The distance to the site's neighbours, change in volume per atom and maximum gap near the Fermi level below are computed values. We got them with PBE in the unnamed code, for 8 titanium-doped crystals.

```
crystal     crystal structure                      defect  mean distance to neighbours (Å)  change in volume (%)  max. gap near the Fermi level (eV)
ZrSeF2                 P4/mmm  Ti-doped, cell of 32 atoms                            2.014                 -2.02                                0.37
Sc4AlInN6                C2/m  Ti-doped, cell of 24 atoms                            2.157                 -1.76                                0.75
Y2ScInN4                I-4m2  Ti-doped, cell of 32 atoms                            2.227                 -1.64                                0.85
Al2In3N5                  R3m  Ti-doped, cell of 40 atoms                            1.950                 -0.89                                0.31
ZrCdSeC                  P3m1  Ti-doped, cell of 36 atoms                            1.812                 -0.81                                0.92
LaNbO4                 I4_1/a  Ti-doped, cell of 24 atoms                            1.852                 -0.60                                3.97
TaAlN2O                    Cc  Ti-doped, cell of 30 atoms                            1.900                 -0.42                                2.79
NaLiNbSbO6                 R3  Ti-doped, cell of 40 atoms                            1.994                  0.19                                2.60
```

Which crystal has the largest change in volume per atom? That's Ti-doped NaLiNbSbO6, at 0.19 %. The smallest belongs to Ti-doped ZrSeF2, at -2.02 %. Now compare the maximum gap near the Fermi level with the change in volume per atom. A larger maximum gap near the Fermi level mostly comes with a larger change in volume per atom. The trend isn't perfect. Compare Ti-doped Sc4AlInN6 with Ti-doped Al2In3N5. Maximum gap near the Fermi level: 0.75 eV and 0.31 eV. Change in volume per atom: -1.76 % and -0.89 %. So Ti-doped Sc4AlInN6 has the larger maximum gap near the Fermi level, but its change in volume per atom is smaller. Put Ti-doped LaNbO4 and Ti-doped NaLiNbSbO6 side by side as well. Maximum gap near the Fermi level: 3.97 eV for Ti-doped LaNbO4, 2.60 eV for Ti-doped NaLiNbSbO6. So Ti-doped LaNbO4 is the one with the larger maximum gap near the Fermi level. Change in volume per atom: -0.60 % for Ti-doped LaNbO4, 0.19 % for Ti-doped NaLiNbSbO6. Here the change in volume per atom of Ti-doped LaNbO4 is the smaller one. There are 3 crystals here that contain oxygen. On average their change in volume per atom is -0.28 %, against -1.42 % for the remaining ones.